We start from a table of 16 films with (100) faces. For each one it gives the surface energy and mean nearest-neighbour distance, as calculated with PET-MAD-S 1.6 in UPET.

```
crystal	crystal structure	film	surface energy (J/m²)	mean nearest-neighbour distance (Å)
RbLiSe(100)	P4/nmm	16.0 Å	0.39	2.84
IrMo(100)	Pmma	6.7 Å	2.94	2.65
LaPd2Ge2(100)	I4/mmm	6.6 Å	1.26	2.61
LiAg3Cl4(100)	C2/m	12.8 Å	0.38	2.59
NbWSi4(100)	C2/m	12.1 Å	2.04	2.56
WMoSi4(100)	P4/nmm	9.7 Å	2.86	2.55
TiVGe2(100)	Imm2	4.8 Å	1.73	2.53
LaCu2Si2(100)	I4/mmm	6.2 Å	1.44	2.51
TaNbAsP(100)	Imm2	8.4 Å	2.54	2.49
TaNbP2(100)	Imm2	6.7 Å	2.73	2.46
PdIrGe(100)	P4/nmm	3.9 Å	1.59	2.45
CsLaCdN2(100)	Cmc2_1	5.6 Å	0.82	2.39
WMoN2(100)	Pnnm	7.3 Å	2.23	2.10
Sr2ZrTiO6(100)	I4/m	8.4 Å	1.25	2.05
MgZnO2(100)	Pmn2_1	8.2 Å	1.35	1.92
OsB2(100)	Pmmn	5.7 Å	2.70	1.86
```

In this table, the mean nearest-neighbour distance and the surface energy show no clear relation.